**Calculated formation energy and mean nearest-neighbour distance of crystals of space group Pmn2_1**

Using MACE 0.3.16 with MACE-MPA-0, we computed formation energy and mean nearest-neighbour distance for 11 crystals of space group Pmn2_1. The values follow. Unlike the other columns, the mean atomic mass follows from the formula alone.

<table>
<tr><th>crystal</th><th>mean atomic mass (u)</th><th>formation energy (eV/atom)</th><th>mean nearest-neighbour distance (Å)</th></tr>
<tr><td>HfSnO4</td><td>60.2</td><td>−2.756</td><td>2.0901</td></tr>
<tr><td>TiGeO4</td><td>30.7</td><td>−2.478</td><td>1.9281</td></tr>
<tr><td>TiSnO4</td><td>38.4</td><td>−2.477</td><td>2.0003</td></tr>
<tr><td>HfTi3Si4</td><td>54.3</td><td>−0.766</td><td>2.4887</td></tr>
<tr><td>NbIr2MoSi2</td><td>104.9</td><td>−0.701</td><td>2.4599</td></tr>
<tr><td>NiPtSi2</td><td>77.5</td><td>−0.581</td><td>2.3674</td></tr>
<tr><td>AlNiPtAs</td><td>88.9</td><td>−0.500</td><td>2.4689</td></tr>
<tr><td>NiPdSiGe</td><td>66.5</td><td>−0.415</td><td>2.3970</td></tr>
<tr><td>HfNiGe2</td><td>95.6</td><td>−0.367</td><td>2.4770</td></tr>
<tr><td>AgIrGe2</td><td>111.3</td><td>−0.015</td><td>2.5150</td></tr>
<tr><td>TiCu2Mo</td><td>67.7</td><td>0.131</td><td>2.5983</td></tr>
</table>

Crystals whose mean nearest-neighbour distance is larger tend to have a higher formation energy as well. Compared with NiPdSiGe, HfTi3Si4 has a larger mean nearest-neighbour distance (2.4887 Å, 2.3970 Å) and still a lower formation energy (−0.766 eV/atom, −0.415 eV/atom).